**Crystals that contain silicon: density, volume per atom and band gap**

The density, volume per atom and band gap given here for 14 crystals that contain silicon are results of MS2 calculations carried out with VASP.

```
crystal      structure  density (g/cm³)  volume per atom (Å³)  band gap (eV)
TiSiN2O             Cc            2.828                  14.1           2.75
TiWSi4            F222            6.995                  13.6           0.00
Pd2Pt2Si3Ge         Pm           10.494                  15.0           0.00
CoSi             P2_13            6.888                  10.5           0.00
TiSi2             Fddd            4.131                  13.9           0.00
CoNi2IrSi8        P2/m            6.115                  13.4           0.00
Ti4CoNi3Si4         Pm            5.818                  12.8           0.00
HfWSi4            F222            9.041                  14.5           0.00
Co3Ni2Si10        Immm            5.046                  12.6           0.00
Zr4CoNi3Si4         Pm            6.730                  14.6           0.00
SiSn              Ama2            4.528                  26.9           0.00
TiMo2Si2C5         R3m            5.022                  11.8           0.00
CoNi3Si8          C2/m            4.982                  12.8           0.00
ZrWSi4            F222            7.240                  14.8           0.00
```

No systematic connection between the volume per atom and the density can be made out from the values listed. Density is obtained as the mean atomic mass divided by the volume per atom. With the mass in u and the volume in Å³, the quotient is multiplied by 1.6605 to give g/cm³.

Some of these crystals are hypothetical, and calculations of this kind do not show whether all of them can be made.